# Computed maximum shift of a host atom, defect formation energy and outward shift of the neighbours of point defects in crystals that contain magnesium

The data cover 6 point defects in crystals that contain magnesium. Their maximum shift of a host atom, defect formation energy and outward shift of the neighbours were computed in SevenNet at the SevenNet-0 level.

```
crystal    crystal structure                                      defect  max. shift of a host atom (Å)  defect formation energy (eV)  mean outward shift of neighbours (Å)
RbMgF3      cubic perovskite                Mg vacancy, cell of 39 atoms                          0.180                         11.19                                 0.180
MgZn5O6                   Cm  Zn vacancy (site 4 of 5), cell of 23 atoms                          0.282                          5.47                                 0.219
Sr2MgH6                P-3m1                Sr vacancy, cell of 26 atoms                          0.391                          3.07                                 0.189
MgGeO3                    Cm  Mg vacancy (6-fold site), cell of 29 atoms                          0.783                          7.11                                 0.192
Mg2SiGeO6                 Cm  Mg vacancy (6-fold site), cell of 29 atoms                          0.279                          7.69                                −0.004
Mg2ZnCdO4               P3m1                Zn vacancy, cell of 31 atoms                          0.385                          5.30                                 0.271
```

The defect formation energy mostly falls as the maximum shift of a host atom rises. Crystals with a larger maximum shift of a host atom usually show a lower defect formation energy. The Mg vacancy in MgGeO3 and the Zn vacancy in Mg2ZnCdO4 form an exception. The maximum shift of a host atom of the Mg vacancy in MgGeO3 is 0.783 Å, against 0.385 Å for the Zn vacancy in Mg2ZnCdO4. The defect formation energy of the Mg vacancy in MgGeO3 is 7.11 eV, which is higher than the 5.30 eV of the Zn vacancy in Mg2ZnCdO4. The defect formation energy ranges from 3.07 eV for the Sr vacancy in Sr2MgH6 to 11.19 eV for the Mg vacancy in RbMgF3.

All defects are neutral. Their energies refer to atoms exchanged with the pure elements.